On the density of states near the Fermi level and work function of films with (100) faces that contain germanium

The table below lists the density of states near the Fermi level and work function of 9 films with (100) faces that contain germanium, which I calculated with PBEsol in VASP 6.6.1. Before these calculations, the structures had been relaxed with another method, namely PBE.

| crystal | crystal structure | film | DOS within 0.2 eV of the Fermi level (states/eV per atom) | work function (eV) |
|---|---|---|---|---|
| NiRuGe2(100) | P2_1 | 9.5 Å | 0.561 | 4.50 |
| PtGe(100) | Pnma | 11.6 Å | 0.349 | 4.85 |
| Zr2Ni5Pd5Si5Ge3(100) | – | 8 Å, Zr at the surface | 0.311 | 3.96 |
| Hf3Ge2(100) | P4/mbm | 10.8 Å | 0.892 | 3.93 |
| ZrNiGe2(100) | Pmn2_1 | 7.9 Å | 0.536 | 4.16 |
| WSiGe(100) | Cmcm | 9.3 Å | 0.526 | 4.50 |
| NiPtGe(100) | I-4m2 | 9.7 Å | 0.551 | 4.96 |
| LaIrGe3(100) | I4mm | 8.9 Å | 0.451 | 4.19 |
| SrNi2Ge2(100) | I4/mmm | 8.4 Å | 0.590 | 3.97 |

I find the highest density of states near the Fermi level for Hf3Ge2(100), at 0.892 states/eV per atom, and the lowest for Zr2Ni5Pd5Si5Ge3(100), at 0.311 states/eV per atom. If there is a connection between work function and density of states near the Fermi level in these crystals, the table does not show it clearly. The work function hardly separates Hf3Ge2(100) from SrNi2Ge2(100), at 3.93 eV and 3.97 eV, while the density of states near the Fermi level does, at 0.892 states/eV per atom and 0.590 states/eV per atom.